This table lists 14 sheets that contain antimony. For each one it gives the mean nearest-neighbour distance and band gap. All values were calculated with PBE+D3(BJ) in VASP.

```
crystal,form,mean nearest-neighbour distance (Å),band gap (eV)
AgSbBr4,3 layers,2.814,1.385
ScSbTe2Se,"parallel, Se over Te",2.846,0.447
NbSbC2,"turned 180°, Sb over Nb",2.102,0.000
GaSb2AsP2,2 layers,2.481,0.000
TiZnSb2,3 layers,2.650,0.000
GaSbTe3,single layer,2.888,0.000
SbAsI6,single layer,2.897,2.048
TiSbTe2Se2,single layer,2.663,0.000
SbP,3 layers,2.462,0.000
GeSnSb4Te8,single layer,2.970,0.242
InSbTeSe2,single layer,2.850,0.655
VSbC2,4 layers,1.999,0.000
Sb6Te6Se2S,2 layers,2.914,0.376
Bi2Sb2As3Br3,single layer,2.689,0.212
```

Put the mean nearest-neighbour distance next to the band gap. Mostly, when one goes up, so does the other. But look at GaSbTe3 and Bi2Sb2As3Br3. GaSbTe3 has the larger mean nearest-neighbour distance, 2.888 Å against 2.689 Å. Yet its band gap is smaller: 0.000 eV against 0.212 eV. Compare SbAsI6 and Sb6Te6Se2S. The mean nearest-neighbour distance is almost the same, 2.897 Å and 2.914 Å. The band gap isn't: 2.048 eV against 0.376 eV.